The work function and density of states near the Fermi level of 17 films with (001) faces were calculated with PBEsol. The program was GPAW. The results are in the table. All structures were first relaxed. This was done with PBE.

```
crystal       crystal structure                     film  work function (eV)  DOS within 0.2 eV of the Fermi level (states/eV per atom)
TaMoO4(001)              P2_1/c                    5.0 Å               5.275                                                      0.540
AuSb2(001)                 Pa-3                   10.2 Å               4.281                                                      0.387
TaNb2C3(001)             I4/mmm                   13.5 Å               3.722                                                      0.321
ZrTe(001)                  Pnma                    7.0 Å               3.926                                                      0.850
Mg2Zn(001)                 C2/c                   12.4 Å               3.873                                                      0.358
GaHg(001)                 P2_13                   11.4 Å               4.243                                                      0.311
YBi(001)              rock salt                   15.8 Å               4.055                                                      0.146
Ti2Ag(001)               I4/mmm                   12.1 Å               4.028                                                      1.713
Mg(001)                     fcc                   11.3 Å               3.562                                                      0.514
TiSi(001)                  Pnma                    5.0 Å               4.355                                                      1.253
Te(001)                   Pm-3m                   19.2 Å               4.719                                                      0.612
TiGe2(001)                 Fddd                    4.4 Å               3.990                                                      0.591
Pt(001)                     fcc                   15.9 Å               5.757                                                      1.991
Nb2VCN2(001)             I4/mmm                   20.0 Å               3.290                                                      0.547
HfTiSi4(001)                  –   9 Å, Hf at the surface               3.682                                                      0.587
Ta(001)                       –  10 Å, Ta at the surface               3.866                                                      0.862
VB(001)                    Cmcm                    8.9 Å               4.011                                                      0.465
```

Sort the crystals by work function. The density of states near the Fermi level then rises and falls without a clear trend. The work function ranges from 3.290 eV for Nb2VCN2(001) to 5.757 eV for Pt(001).